## Density, lattice parameter a and lattice parameter b calculated for crystals of space group Pmn2_1 that contain nitrogen

For 6 crystals of space group Pmn2_1 that contain nitrogen, the density, lattice parameter a and lattice parameter b are given in the following table. The values were obtained from calculations with rev-vdW-DF2 in Quantum ESPRESSO. Unlike the other values, the mean atomic mass is not a calculated result. It is taken from the formula.

| crystal | density (g/cm³) | a (Å) | mean atomic mass (u) | b (Å) |
|---|---|---|---|---|
| NbNCl | 4.2 | 3.1270 | 47.45 | 7.237 |
| NbBrN | 4.8 | 3.2469 | 62.27 | 8.022 |
| In2NCl | 5.3 | 3.3349 | 69.77 | 10.411 |
| Ge2NCl | 4.5 | 3.3615 | 48.68 | 10.064 |
| Tl2NCl | 7.9 | 3.5764 | 114.55 | 8.834 |
| Ge2IN | 5.1 | 3.7466 | 71.54 | 9.673 |

The largest lattice parameter a in the table is found for Ge2IN (3.7466 Å), and the smallest lattice parameter a for NbNCl (3.1270 Å). In general, the mean atomic mass tends to be higher where the lattice parameter a is larger. This is a tendency, not a strict rule. The trend does not hold everywhere. Compared with NbBrN, Ge2NCl has a larger lattice parameter a (3.3615 Å against 3.2469 Å), but its mean atomic mass is lower (48.68 u against 62.27 u).